The table lists substitution energy, change in volume per atom and distance to the site's neighbours for 10 point defects in crystals that contain aluminium. We compute all values with r2SCAN in the unnamed plane-wave code.

| crystal | crystal structure | defect | substitution energy (eV) | change in volume (%) | mean distance to neighbours (Å) |
|---|---|---|---|---|---|
| AlGa2SbAs2 | P3m1 | Sn-doped, cell of 24 atoms | 1.552 | 3.051 | 2.73 |
| MnAl12 | Im-3 | Ga-doped, cell of 26 atoms | 0.097 | -0.035 | 2.77 |
| ZrAl3 | I4/mmm | Hf-doped, cell of 32 atoms | 0.364 | -0.285 | 2.89 |
| AlAgO2 | Pna2_1 | P-doped, cell of 32 atoms | 5.027 | 3.616 | 2.32 |
| AlPt | P2_13 | Cu-doped, cell of 32 atoms | 1.412 | -0.366 | 2.63 |
| CaAl2Ni3 | P6/mmm | Sr-doped, cell of 36 atoms | 0.551 | 0.976 | 3.20 |
| VAl3 | I4/mmm | In-doped, cell of 36 atoms | 1.213 | 1.439 | 2.80 |
| AlN | zinc blende | Ni-doped, cell of 54 atoms | 4.921 | 0.209 | 1.94 |
| AlPt3 | Cu3Au type | Si-doped, cell of 32 atoms | 1.408 | -0.180 | 2.74 |
| Zn2Al7 | P-31m | Ni-doped, cell of 27 atoms | -0.903 | -1.910 | 2.73 |

The table shows the substitution energy mostly running against the distance to the site's neighbours: larger distance to the site's neighbours, lower substitution energy. Compare In-doped VAl3 with Ni-doped Zn2Al7: the distance to the site's neighbours of In-doped VAl3 is larger (2.80 Å against 2.73 Å), and still its substitution energy is higher, at 1.213 eV against -0.903 eV. The distance to the site's neighbours spans from 1.94 Å for Ni-doped AlN to 3.20 Å for Sr-doped CaAl2Ni3. Each defect is neutral, and its energy counts atoms exchanged with the pure elements.